# A data brief on crystals of space group R3m: elastic constant C33 and mean nearest-neighbour distance

The table below gives the elastic constant C33 and mean nearest-neighbour distance of 9 crystals of space group R3m, calculated with PET-OMat-S+D3(BJ) in UPET. The mean atomic mass comes from the formula of each crystal rather than from the calculations.

| crystal | C33 (GPa) | mean nearest-neighbour distance (Å) | mean atomic mass (u) |
|---|---|---|---|
| YScN2 | 209.98 | 2.138 | 40.47 |
| MoSeS | 64.20 | 2.442 | 68.99 |
| Hg2BrN | 56.87 | 2.357 | 123.77 |
| InBiS3 | 43.12 | 2.668 | 84.00 |
| InS | 40.02 | 2.536 | 73.44 |
| InSe | 37.18 | 2.663 | 96.90 |
| HgPbTe2 | 28.47 | 2.897 | 165.75 |
| CdPbTe2 | 27.80 | 2.890 | 143.70 |
| NaAgCl2 | 25.58 | 2.599 | 50.44 |

As a rule, the elastic constant C33 is lower where the mean nearest-neighbour distance is larger, though the trend is not strict. The trend does not hold for InBiS3 and NaAgCl2. Although InBiS3 has a larger mean nearest-neighbour distance (2.668 Å versus 2.599 Å), its elastic constant C33 is higher, at 43.12 GPa compared with 25.58 GPa. The elastic constant C33 ranges from 25.58 GPa for NaAgCl2 to 209.98 GPa for YScN2.